The formation energy and band gap of crystals that contain tellurium

This table brings together 13 crystals that contain tellurium and their formation energy and band gap. The numbers come from r2SCAN+D4 calculations run in the unnamed code.

| crystal | formation energy (eV/atom) | band gap (eV) |
|---|---|---|
| CuAgAs2Te2 (Pmn2_1) | −0.0077 | 0.00 |
| Te2H3C4NO (P-1) | 0.0014 | 0.00 |
| Sb2Te3 (R-3m) | −0.1323 | 0.35 |
| Cd5HgTe4Se2 (P3m1) | −0.5296 | 0.43 |
| Ga3Tl3TeSe5 (Cm) | −0.4362 | 0.53 |
| Bi3SbTe3Se3 (R3m) | −0.3153 | 0.55 |
| Ga3InTe4 (P3m1) | −0.4137 | 0.74 |
| In6Te2SeS3 (Cm) | −0.6118 | 0.84 |
| CsTe2O6 (R-3m) | −1.3330 | 1.00 |
| Zn8TeSe3S4 (Pm) | −0.8727 | 1.31 |
| ZnCdTe2 (Pmc2_1) | −0.5323 | 1.45 |
| AlAgSiTe2Se2 (C2) | −0.4431 | 1.98 |
| Cs6TeSF2 (Fm-3m) | −1.8831 | 2.64 |

The band gap and the formation energy mostly pull in opposite directions here: a larger band gap usually comes with a lower formation energy. Ga3InTe4 goes against this: its band gap is larger than that of Cd5HgTe4Se2 (0.74 eV against 0.43 eV), yet its formation energy is higher (−0.4137 eV/atom against −0.5296 eV/atom). Comparing AlAgSiTe2Se2 with In6Te2SeS3 gives a further exception. Although AlAgSiTe2Se2 has the larger band gap of the two (1.98 eV versus 0.84 eV), its formation energy is higher: −0.4431 eV/atom for AlAgSiTe2Se2 and −0.6118 eV/atom for In6Te2SeS3. The mean formation energy is −1.1225 eV/atom among the 3 crystals that contain sulfur, compared with −0.4142 eV/atom among the rest. Of all the crystals in the table, Te2H3C4NO has the highest formation energy at 0.0014 eV/atom, while Cs6TeSF2 has the lowest formation energy at −1.8831 eV/atom.